The table below lists the maximum atomic spin moment and degree of spin polarisation near the Fermi level of 12 crystals that contain manganese, as calculated with BLYP in Quantum ESPRESSO 7.5. Prior to these calculations, the crystal structures had been relaxed with PBEsol.

| crystal | max. spin moment of an atom (μB) | degree of spin polarisation (%) |
|---|---|---|
| MnNi (CsCl type) | 3.35 | 68.9 |
| LaMnSi (P4/nmm) | 1.76 | 65.8 |
| MnNi6Pt (P4/mmm) | 3.15 | 46.3 |
| MnGa2Ru (P4/mmm) | 2.52 | 36.3 |
| MnBiSeS (P3m1) | 2.73 | 26.4 |
| MnCrSeS (P3m1) | 3.57 | 14.7 |
| MnFe3NiPt (Pm) | 2.56 | 13.5 |
| MnGa2Ir (P4/mmm) | 2.38 | 11.3 |
| MnPd6Pt (P4/mmm) | 3.84 | 9.8 |
| MnMoSeS (P3m1) | 1.90 | 9.5 |
| ScMnCo (Imma) | 0.90 | 4.4 |
| MnWSeS (P3m1) | 3.10 | 0.3 |

Among all entries, the degree of spin polarisation near the Fermi level is highest for MnNi, with 68.9 %, and lowest for MnWSeS, with 0.3 %. No clear relation between degree of spin polarisation near the Fermi level and maximum atomic spin moment is apparent in this table. The degree of spin polarisation near the Fermi level decreases steadily along the series MnCrSeS 14.7 %, MnMoSeS 9.5 %, MnWSeS 0.3 %, in which one element is replaced by the next heavier member of its group.